## Results for point defects in crystals that contain gallium: outward shift of the neighbours and maximum shift of a host atom

The table lists the outward shift of the neighbours and maximum shift of a host atom of 12 point defects in crystals that contain gallium, calculated with MACE-MPA-0 in MACE.

| crystal | crystal structure | defect | mean outward shift of neighbours (Å) | max. shift of a host atom (Å) |
|---|---|---|---|---|
| AlGa2In3P6 | P3m1 | P vacancy (site 5 of 6), cell of 35 atoms | -0.423 | 0.44 |
| GaInO3 | R-3 | In vacancy, cell of 39 atoms | 0.117 | 0.25 |
| AlGa2As3 | Cm | As-on-Al antisite (site 2 of 2), cell of 24 atoms | 0.074 | 0.08 |
| Ga4PN3 | P-43m | N-on-P antisite, cell of 64 atoms | -0.238 | 0.24 |
| GaN | zinc blende | N vacancy, cell of 31 atoms | -0.116 | 0.12 |
| Al5GaN6 | R3 | N vacancy (site 4 of 4), cell of 47 atoms | -0.085 | 0.28 |
| Ga5InAs6 | Pmm2 | Ga vacancy (site 1 of 3), cell of 23 atoms | -0.223 | 0.24 |
| Al2GaN3 | Cmc2_1 | N-on-Al antisite (site 2 of 2), cell of 24 atoms | 0.005 | 0.37 |
| GaAlSb2 | P3m1 | Sb-on-Ga antisite (site 3 of 3), cell of 36 atoms | 0.201 | 0.24 |
| AlGa3O6 | Cm | Ga vacancy (site 1 of 3), cell of 29 atoms | 0.186 | 0.40 |
| Ga5In2As7 | Cm | Ga vacancy (site 3 of 5), cell of 27 atoms | -0.242 | 0.27 |
| Sc2GaIn2N5 | R3m | Ga-on-In antisite (site 1 of 2), cell of 30 atoms | -0.094 | 0.59 |

No clear relation between the outward shift of the neighbours and the maximum shift of a host atom is seen in this table. The average outward shift of the neighbours differs between the 5 crystals that contain indium (-0.173 Å) and the rest of the table (0.004 Å). The outward shift of the neighbours ranges from -0.423 Å for the P vacancy in AlGa2In3P6 to 0.201 Å for the Sb-on-Ga antisite in GaAlSb2.